**Table of band gap and formation energy for crystals of space group R3m that contain sulfur**

Below you find the band gap and formation energy for 16 crystals of space group R3m that contain sulfur. The numbers are calculated values. We used PBE in SIESTA 5.4.2.

```
crystal      band gap (eV)  formation energy (eV/atom)
Be3CdTe2S2             1.6                      -0.425
Sn4SeS7                1.0                      -0.383
Mg4ZnTe3S2             1.4                      -0.948
Cd5TeSeS3              0.0                      -0.585
Zn3Cd2Te2S3            0.0                      -0.478
BaMgSO                 2.5                      -2.015
InCuSeS                0.0                      -0.402
AlCdAuS4               0.0                      -0.376
Cd5SeS4                0.8                      -0.654
SrMgSO                 2.2                      -2.131
Hf4SeS7                0.5                      -1.686
CaMgSO                 2.1                      -2.209
In4CdAs4S              0.0                      -0.334
Cd3GeS4                0.0                      -0.594
Mg5SeS4                2.6                      -1.401
ZnCd4Te3S2             0.2                      -0.468
```

- The highest formation energy belongs to In4CdAs4S (-0.334 eV/atom). The lowest formation energy belongs to CaMgSO (-2.209 eV/atom).
- The formation energy and the band gap mostly move in opposite directions here. Where the formation energy is higher, the band gap is usually smaller.
- The tendency does not always hold. For Sn4SeS7 the formation energy is -0.383 eV/atom, for Cd3GeS4 it is -0.594 eV/atom. The band gap of Sn4SeS7 is 1.0 eV, which is larger than the 0.0 eV of Cd3GeS4.
- Also look at Be3CdTe2S2 and Hf4SeS7. With -0.425 eV/atom, Be3CdTe2S2 has a higher formation energy than Hf4SeS7, which has -1.686 eV/atom. The band gap does not follow. It is 1.6 eV for Be3CdTe2S2 and 0.5 eV for Hf4SeS7. So the band gap of Be3CdTe2S2 is larger.

Keep in mind that PBE usually gives band gaps smaller than those measured. Some of these crystals exist only on paper. Calculations of this kind cannot show which of them can be made.